# Table of change in volume per atom and distance to the site's neighbours for point defects in crystals that contain selenium

For 10 point defects in crystals that contain selenium we calculated change in volume per atom and distance to the site's neighbours with rVV10, using the unnamed plane-wave code, and collected the results in the table.

| crystal | crystal structure | defect | change in volume (%) | mean distance to neighbours (Å) |
|---|---|---|---|---|
| MoSe2 | P6_3/mmc | 5.56% Ca | 1.7 | 2.77 |
| Ge4TeSeS2 | Pm | 12.5% N | −2.3 | 1.96 |
| Sn2SeS | Pmn2_1 | 12.5% Al | −2.0 | 2.50 |
| InSe | P-6m2 | Ta-doped, cell of 32 atoms | −0.7 | 2.59 |
| Mo4Te4Se3S | P3m1 | Ta-doped, cell of 48 atoms | 0.4 | 2.80 |
| Mo4Te5Se3 | Cm | 20% As | −4.4 | 2.55 |
| NbWSe4 | P-6m2 | Ta-doped, cell of 24 atoms | 0.1 | 2.61 |
| In2SeS | P6_3mc | P-doped, cell of 32 atoms | −0.1 | 2.55 |
| W2Te3Se | P3m1 | 8.33% As | −1.3 | 2.57 |
| Sb2Te2Se | R-3m | As-doped, cell of 65 atoms | −0.4 | 3.00 |

There is a tendency for the change in volume per atom to be larger in crystals whose distance to the site's neighbours is larger. Compare Ta-doped InSe with P-doped In2SeS. With 2.59 Å, Ta-doped InSe has a larger distance to the site's neighbours than P-doped In2SeS (2.55 Å), and still its change in volume per atom of −0.7 % is smaller than that of P-doped In2SeS, which is −0.1 %. The distance to the site's neighbours ranges from 1.96 Å for Ge4TeSeS2 with 12.5% N up to 3.00 Å for As-doped Sb2Te2Se.